The following data cover 7 crystals that contain selenium. For each, the table gives the longitudinal speed of sound, mean nearest-neighbour distance and Young's modulus, calculated with AM05 in VASP.

```
crystal             longitudinal speed of sound (km/s)  mean nearest-neighbour distance (Å)  Young's modulus (GPa)
Y2Se3 (P-3m1)                                      3.8                               2.8269                   37.0
HgSe (zinc blende)                                 2.9                               2.6712                   41.5
Hg2SeS (P-4m2)                                     3.1                               2.5938                   43.3
Cd2SeS (P-4m2)                                     3.9                               2.5698                   47.3
Mg2SeS (P-4m2)                                     5.2                               2.4946                   46.6
WSe3 (ReO3 type)                                   4.6                               2.4445                   83.3
Be4Se3O (P-43m)                                    6.5                               1.9376                  160.1
```

Of the crystals listed, Y2Se3 has the largest mean nearest-neighbour distance, at 2.8269 Å, and Be4Se3O has the smallest mean nearest-neighbour distance, at 1.9376 Å. As a rule, crystals with a higher Young's modulus have a smaller mean nearest-neighbour distance, though the tendency is not strict. Compare Cd2SeS with Mg2SeS: the Young's modulus of Cd2SeS is higher (47.3 GPa against 46.6 GPa), while its mean nearest-neighbour distance is larger (2.5698 Å against 2.4946 Å). This runs against the tendency.